The table lists the calculated densities of states near the Fermi level of 15 crystals that contain nitrogen, obtained with BLYP in SIESTA. Structures had previously been relaxed with r2SCAN. The mean atomic mass is not a calculated result but follows from the chemical formula.

```
crystal	DOS within 0.2 eV of the Fermi level (states/eV per atom)	mean atomic mass (u)
TiW2CN2 (Amm2)	0.08	76
TaNbN2 (Pmm2)	0.09	75
In2PN (R3m)	0.12	69
TaN (wurtzite)	0.22	97
Hf4CN3 (I4/mmm)	0.25	96
In2SbN (R3m)	0.31	91
TaW2CN2 (Amm2)	0.34	98
NbW2CN2 (Amm2)	0.34	83
VW2CN2 (Amm2)	0.36	76
ZrTi2N3 (P-3m1)	0.38	38
TiTaNbN3 (P3m1)	0.44	61
TaW2MoN4 (Amm2)	0.44	88
TiN (P6_3/mmc)	0.49	31
Ti2N (rutile)	0.50	37
WN (wurtzite)	0.68	99
```

TiW2CN2 has the lowest density of states near the Fermi level (0.08 states/eV per atom), and WN the highest (0.68 states/eV per atom). Across the table, density of states near the Fermi level does not follow mean atomic mass in any evident way. Whether each of these crystals can be made is not shown by such calculations. Some of them exist only on paper.